Formation energies for crystals of space group C2/m

We calculated the formation energies of 15 crystals of space group C2/m with PBEsol, using Quantum ESPRESSO 7.5, and the results are listed below. The mean atomic mass does not come out of the calculations but follows from the chemical formula.

```
crystal     formation energy (eV/atom)  mean atomic mass (u)
ZrTiO4                           -3.31                 33.85
Y2ScAg3O6                        -2.31                 53.53
Sn2OF5                           -2.31                 43.55
V2Cd2O7                          -1.99                 39.88
Hf5Ti3N8                         -1.93                 71.76
LiNbSO                           -1.81                 36.98
Li3Co2NiO6                       -1.50                 24.45
Zr8SiCN6                         -1.44                 53.37
Zr4Cr3N7                         -1.31                 44.21
HfMoN2                           -1.12                 75.61
WP2                              -0.48                 81.93
Ti4CoIr7                         -0.38                133.00
TaWSi2Ge2                        -0.29                 94.37
In5Sn                             0.00                115.47
AgIrRu2                           0.40                125.56
```

AgIrRu2 comes out on top in formation energy, at 0.40 eV/atom, while ZrTiO4 sits at the bottom with -3.31 eV/atom. If you compare pairs of crystals, the one with the higher mean atomic mass mostly also has the higher formation energy. Not every pair follows this. For Y2ScAg3O6 the mean atomic mass is 53.53 u and the formation energy is -2.31 eV/atom. For Li3Co2NiO6 they are 24.45 u and -1.50 eV/atom. So the higher mean atomic mass here comes with the lower formation energy. Taking only the 6 crystals that contain oxygen, the mean formation energy comes to -2.21 eV/atom. The rest of the table gives -0.73 eV/atom.

Some of these crystals exist only on paper, and calculations of this kind do not show whether they can be made.